## Calculated minimum direct gap, ionisation energy and electron affinity of films with (11-20) faces

Calculations with PBE in GPAW give the minimum direct gap, ionisation energy and electron affinity listed below for 9 films with (11-20) faces. The structures entering these calculations were taken from an earlier relaxation with PBEsol.

```
crystal           crystal structure   film  minimum direct gap (eV)  ionisation energy (eV)  electron affinity (eV)
Ga2AsN(11-20)                   R3m  3.6 Å                      2.2                   5.312                    3.09
LiAgCl2(11-20)                 R-3m  3.7 Å                      4.0                   7.090                    3.12
CaAlCuSb2(11-20)               P3m1  8.8 Å                      0.7                   3.771                    3.29
BeGeAs2(11-20)                 P3m1  3.8 Å                      1.7                   5.429                    3.91
ZnCdSe2(11-20)                  R3m  8.3 Å                      1.6                   5.702                    4.07
Hg3Te2Se(11-20)                P3m1  9.1 Å                      0.7                   4.928                    4.24
Al2PN(11-20)                    R3m  5.2 Å                      0.8                   5.193                    4.36
AlGaO3(11-20)                   R3c  7.3 Å                      2.2                   7.069                    4.84
Al2GaAs2P(11-20)               P3m1  5.9 Å                      0.5                   5.345                    5.02
```

As a general tendency, the ionisation energy is higher where the minimum direct gap is larger. One exception concerns Ga2AsN(11-20) and ZnCdSe2(11-20). The minimum direct gap is larger for Ga2AsN(11-20) (2.2 eV) than for ZnCdSe2(11-20) (1.6 eV), while the ionisation energy of Ga2AsN(11-20), at 5.312 eV, is lower than that of ZnCdSe2(11-20), at 5.702 eV. Of all crystals listed, LiAgCl2(11-20) has the highest ionisation energy (7.090 eV), while CaAlCuSb2(11-20) has the lowest (3.771 eV).